**Crystals that contain cadmium: calculated Poisson's ratio, transverse speed of sound and bulk modulus**

For this exercise we take 16 crystals that contain cadmium and tabulate their Poisson's ratio, transverse speed of sound and bulk modulus, values that were calculated with PW91 using SIESTA 5.4.2.

| crystal | Poisson's ratio | transverse speed of sound (km/s) | bulk modulus (GPa) |
|---|---|---|---|
| ZnCd2Te3 (I-4m2) | 0.35 | 1.430 | 33.36 |
| CdSe (zinc blende) | 0.36 | 1.656 | 47.94 |
| CdTe (zinc blende) | 0.36 | 1.549 | 41.53 |
| Mg2CdSb2 (P-3m1) | 0.44 | 1.079 | 41.77 |
| Cd2SeS (R3m) | 0.36 | 1.771 | 51.32 |
| ZnCd2S3 (I-4m2) | 0.34 | 2.180 | 60.75 |
| Cd2SeS (P3m1) | 0.38 | 1.652 | 54.73 |
| ZnCd2Se3 (I-4m2) | 0.35 | 1.805 | 50.99 |
| MgCdTe2 (P3m1) | 0.36 | 1.593 | 36.43 |
| MgCdAsCl (P-6m2) | 0.34 | 2.020 | 44.01 |
| CdSe (rock salt) | 0.29 | 2.113 | 63.11 |
| CdO (rock salt) | 0.32 | 2.595 | 133.16 |
| HgCdSe2 (P3m1) | 0.38 | 1.458 | 54.15 |
| CdHgS2 (P3m1) | 0.38 | 1.662 | 63.84 |
| HgCdTe2 (P3m1) | 0.34 | 1.429 | 38.92 |
| Cd3TeSeS (P3m1) | 0.37 | 1.587 | 46.40 |

Of all the crystals in the table, CdO has the highest bulk modulus, 133.16 GPa, and ZnCd2Te3 the lowest, 33.36 GPa. There is a general tendency for the transverse speed of sound to be higher in crystals whose bulk modulus is higher, even if not every pair follows it. Cd2SeS (P3m1) and MgCdAsCl go against this tendency. Cd2SeS (P3m1) has the higher bulk modulus (54.73 GPa against 44.01 GPa), yet its transverse speed of sound is lower: 1.652 km/s against 2.020 km/s. Once more the tendency fails for Mg2CdSb2 and MgCdTe2. Of the two, Mg2CdSb2 shows the higher bulk modulus, 41.77 GPa against 36.43 GPa, but Mg2CdSb2's transverse speed of sound of 1.079 km/s is lower than the value of 1.593 km/s obtained for MgCdTe2. The bulk modulus decreases steadily through the series ZnCd2S3 60.75 GPa, ZnCd2Se3 50.99 GPa, ZnCd2Te3 33.36 GPa, in which one element descends its group of the periodic table. The 5 crystals that contain tellurium have a mean bulk modulus of 39.33 GPa, while the others average 60.52 GPa.